Crystals that contain tantalum, maximum zone-centre phonon frequency without LO shift and density of states near the Fermi level

The table lists maximum zone-centre phonon frequency without LO shift and density of states near the Fermi level for 8 crystals that contain tantalum, all computed with r2SCAN+rVV10 in the unnamed plane-wave code.

```
crystal    structure  max. phonon at Γ, no LO shift (cm⁻¹)  DOS within 0.2 eV of the Fermi level (states/eV per atom)
TaCo2Ru       P4/mmm                                247.13                                                        0.9
TaSe2       P6_3/mmc                                265.91                                                        0.8
TaS2        P6_3/mmc                                404.74                                                        0.7
TaCo2Rh       P4/mmm                                270.85                                                        0.6
TaCo2Ir       P4/mmm                                251.95                                                        0.6
TaS2       CdI2 type                                379.16                                                        0.5
TaNbP2         P-6m2                                402.69                                                        0.2
Ca2TaBiO6     P4/mmm                                785.29                                                        0.1
```

The maximum zone-centre phonon frequency without LO shift ranges from 247.13 cm⁻¹ for TaCo2Ru to 785.29 cm⁻¹ for Ca2TaBiO6. The density of states near the Fermi level and the maximum zone-centre phonon frequency without LO shift tend to move in opposite directions: higher density of states near the Fermi level, lower maximum zone-centre phonon frequency without LO shift. TaS2 (P6_3/mmc) breaks the pattern relative to TaS2 (CdI2 type), with a higher density of states near the Fermi level (0.7 states/eV per atom vs 0.5 states/eV per atom) but a higher maximum zone-centre phonon frequency without LO shift (404.74 cm⁻¹ vs 379.16 cm⁻¹). The maximum zone-centre phonon frequency without LO shift averages 256.64 cm⁻¹ over the 3 crystals that contain cobalt and 447.56 cm⁻¹ over the rest.